**Crystals of space group Pm that contain silicon: formation energy and mean nearest-neighbour distance**

We calculate the formation energy and mean nearest-neighbour distance of 7 crystals of space group Pm that contain silicon with PBEsol in VASP 6.6.1, and the following table reports the results. The column of mean atomic masses follows from the formulas and owes nothing to the calculations.

```
crystal	formation energy (eV/atom)	mean atomic mass (u)	mean nearest-neighbour distance (Å)
Si5Sn	0.0877	43.2	2.388
ZrTa2IrSi4	-0.5218	94.7	2.495
Pt2Ir2SiGe3	-0.5431	127.6	2.452
CoPd6PtSi8	-0.6414	69.8	2.391
ZrNbSi2	-0.8193	60.1	2.536
ZrTi2NbSi4	-0.8309	49.0	2.503
Zr3HfSi4	-0.9951	70.6	2.583
```

For the formation energy, Si5Sn marks the upper end of the table at 0.0877 eV/atom, and Zr3HfSi4 marks the lower end at −0.9951 eV/atom. Crystals with a higher formation energy mostly have a smaller mean nearest-neighbour distance.

One exception concerns ZrTa2IrSi4 and CoPd6PtSi8: ZrTa2IrSi4 has the higher formation energy, −0.5218 eV/atom compared with −0.6414 eV/atom, but its mean nearest-neighbour distance, 2.495 Å, is larger than the 2.391 Å of CoPd6PtSi8. If we separate the 4 crystals that contain zirconium from the rest, their mean formation energy is −0.7918 eV/atom, against −0.3656 eV/atom for the remainder.